## Defect formation energy and maximum shift of a host atom of sulfur interstitials in crystals that contain sulfur

For 11 sulfur interstitials in crystals that contain sulfur, the defect formation energy and maximum shift of a host atom were calculated with PET-MAD-S 1.6+D3(BJ), using UPET 0.3.1, and are listed in the table.

```
crystal,crystal structure,defect,defect formation energy (eV),max. shift of a host atom (Å)
W2Se3S,P3m1,"S interstitial, cell of 25 atoms",1.87,1.3
ZnS,R3m,"S interstitial, cell of 31 atoms",4.41,1.3
Cd4Hg2Se5S,Cm,"S interstitial, cell of 37 atoms",1.14,1.3
GaS,R-3m,"S interstitial, cell of 29 atoms",2.00,1.2
Ga8Te2Se5S,Pm,"S interstitial, cell of 33 atoms",1.27,1.2
Sn2SeS3,P3m1,"S interstitial, cell of 37 atoms",1.22,1.1
ZnCdSeS,P3m1,"S interstitial, cell of 37 atoms",0.82,1.1
HfSeS,P3m1,"S interstitial, cell of 46 atoms",1.01,1.1
Zn4TeSe2S,P3m1,"S interstitial, cell of 33 atoms",1.34,1.0
Sb4Se3S3,Pm,"S interstitial, cell of 41 atoms",0.67,0.9
Sb6Te4Se4S,Cm,"S interstitial, cell of 31 atoms",0.94,0.8
```

The defect formation energy is highest for the S interstitial in ZnS and lowest for the S interstitial in Sb4Se3S3, with values of 4.41 eV and 0.67 eV. On the whole, the defect formation energy and the maximum shift of a host atom rise together: a higher defect formation energy mostly goes with a larger maximum shift of a host atom. One exception is the S interstitial in Zn4TeSe2S. Its defect formation energy of 1.34 eV is higher than the 1.14 eV of the S interstitial in Cd4Hg2Se5S, but its maximum shift of a host atom, 1.0 Å, is smaller than that of the S interstitial in Cd4Hg2Se5S, 1.3 Å. On average, the defect formation energy is 2.19 eV for the 3 crystals that contain zinc, and 1.26 eV for the rest. The defects are neutral, and their energies are for atoms exchanged with the pure elements.